For 7 crystals of space group P-62m that contain carbon, the volume per atom and density given below were obtained from PET-OMat-S calculations performed in UPET 0.3.1.

| crystal | volume per atom (Å³) | density (g/cm³) |
|---|---|---|
| Ta3Nb2WC6 | 11.46 | 11.888 |
| Ta2CN | 11.88 | 13.551 |
| TaNbWC3 | 11.91 | 11.472 |
| TaC | 12.25 | 13.074 |
| ZrRuC | 12.81 | 8.826 |
| Ti6Si2C | 14.25 | 4.601 |
| Cs3NbAl2C3 | 22.74 | 4.720 |

Across the table, volume per atom and density tend to run in opposite directions: crystals with a larger volume per atom mostly have a lower density. Ta2CN and Ta3Nb2WC6 depart from this tendency. Ta2CN has the larger volume per atom (11.88 Å³ against 11.46 Å³), yet its density (13.551 g/cm³) is higher than that of Ta3Nb2WC6 (11.888 g/cm³). Density equals the mean atomic mass divided by the volume per atom. For Ta2CN the larger volume per atom is more than offset by heavier atoms, 97 u against 82 u for Ta3Nb2WC6, so Ta2CN is the denser of the two. Averaged over the 4 crystals that contain tantalum, the volume per atom is 11.88 Å³. For the remaining crystals, the mean is 16.60 Å³.